# Crystals that contain oxygen and their calculated band gap and maximum atomic spin moment

Listed below are the band gap and maximum atomic spin moment of 17 crystals that contain oxygen. The numbers come from calculations with r2SCAN+rVV10 as the method and VASP as the code. The geometries come from a prior relaxation with r2SCAN, a method other than the one used for the properties. Mean atomic masses were worked out from the formulas and do not depend on the method of calculation.

```json
[
  {"crystal": "MgMnO2 (C2/m)", "band gap (eV)": 2.170, "mean atomic mass (u)": 27.8, "max. spin moment of an atom (μB)": 4.485},
  {"crystal": "La2AlFeO6 (P4/mmm)", "band gap (eV)": 0.271, "mean atomic mass (u)": 45.7, "max. spin moment of an atom (μB)": 4.129},
  {"crystal": "FeRuBi2O6 (C2/m)", "band gap (eV)": 0.000, "mean atomic mass (u)": 67.1, "max. spin moment of an atom (μB)": 4.005},
  {"crystal": "BiFeO3 (R3c)", "band gap (eV)": 1.842, "mean atomic mass (u)": 62.6, "max. spin moment of an atom (μB)": 3.956},
  {"crystal": "TiFe2O4 (spinel)", "band gap (eV)": 0.000, "mean atomic mass (u)": 31.9, "max. spin moment of an atom (μB)": 3.650},
  {"crystal": "La2MnNiO6 (Fm-3m)", "band gap (eV)": 1.267, "mean atomic mass (u)": 48.7, "max. spin moment of an atom (μB)": 2.998},
  {"crystal": "Sr3HfMn2O9 (P4/mmm)", "band gap (eV)": 0.000, "mean atomic mass (u)": 46.3, "max. spin moment of an atom (μB)": 2.775},
  {"crystal": "Co2As2O7 (C2/m)", "band gap (eV)": 1.322, "mean atomic mass (u)": 34.5, "max. spin moment of an atom (μB)": 2.716},
  {"crystal": "Ta2NiO6 (P4_2/mnm)", "band gap (eV)": 2.347, "mean atomic mass (u)": 57.4, "max. spin moment of an atom (μB)": 1.677},
  {"crystal": "Y2NiO4 (I4/mmm)", "band gap (eV)": 0.000, "mean atomic mass (u)": 42.9, "max. spin moment of an atom (μB)": 1.642},
  {"crystal": "TiNiO3 (R-3)", "band gap (eV)": 2.097, "mean atomic mass (u)": 30.9, "max. spin moment of an atom (μB)": 1.630},
  {"crystal": "La2TiNiO6 (Fm-3m)", "band gap (eV)": 2.001, "mean atomic mass (u)": 48.0, "max. spin moment of an atom (μB)": 1.629},
  {"crystal": "NbV2SnO8 (Immm)", "band gap (eV)": 0.000, "mean atomic mass (u)": 36.8, "max. spin moment of an atom (μB)": 1.438},
  {"crystal": "HfTi2WO8 (Imm2)", "band gap (eV)": 0.000, "mean atomic mass (u)": 48.8, "max. spin moment of an atom (μB)": 1.110},
  {"crystal": "HfTi2VO8 (Imm2)", "band gap (eV)": 0.475, "mean atomic mass (u)": 37.8, "max. spin moment of an atom (μB)": 0.989},
  {"crystal": "Sc2TiBiO6 (R3)", "band gap (eV)": 0.573, "mean atomic mass (u)": 44.3, "max. spin moment of an atom (μB)": 0.362},
  {"crystal": "Cu3Si4O12 (Im-3)", "band gap (eV)": 0.000, "mean atomic mass (u)": 26.1, "max. spin moment of an atom (μB)": 0.241}
]
```

The largest maximum atomic spin moment in this set belongs to MgMnO2 (4.485 μB) and the smallest to Cu3Si4O12 (0.241 μB). For this set of crystals, knowing the mean atomic mass says little about the maximum atomic spin moment. A mean maximum atomic spin moment of 3.935 μB is found for the 4 crystals that contain iron, compared with 1.822 μB for all others. Whether each of these crystals can actually be made is not something these calculations answer. Some of them exist only on paper.